# Films with (001) faces that contain oxygen and their minimum direct gap and mean nearest-neighbour distance

The table below gives the minimum direct gap and mean nearest-neighbour distance of 8 films with (001) faces that contain oxygen. All values come from PBEsol calculations carried out in the unnamed code.

```
crystal        crystal structure    film  minimum direct gap (eV)  mean nearest-neighbour distance (Å)
Na2Be2O3(001)             P2_1/c  12.3 Å                      3.1                                1.784
MgTaNbO6(001)            P-42_1m   9.2 Å                      1.8                                1.877
BeO(001)                P4_2/mnm  12.1 Å                      5.5                                1.590
ThGeO4(001)               I4_1/a  14.3 Å                      3.8                                1.870
CaSO4(001)                  Cmcm  10.5 Å                      6.2                                1.623
ScVO4(001)                I4_1/a   7.9 Å                      2.5                                1.784
Th2CeO6(001)                Immm   5.8 Å                      1.6                                2.312
GaInO3(001)                 C2/m  11.8 Å                      0.6                                1.895
```

As a rule, though not without exception, the crystals with the larger mean nearest-neighbour distance show the smaller minimum direct gap. Compare ThGeO4(001) with ScVO4(001). The mean nearest-neighbour distance of ThGeO4(001) is larger (1.870 Å against 1.784 Å), while its minimum direct gap is larger (3.8 eV against 2.5 eV). A near match in mean nearest-neighbour distance between ThGeO4(001) (1.870 Å) and GaInO3(001) (1.895 Å) does not carry over to the minimum direct gap, which is 3.8 eV for the one and 0.6 eV for the other.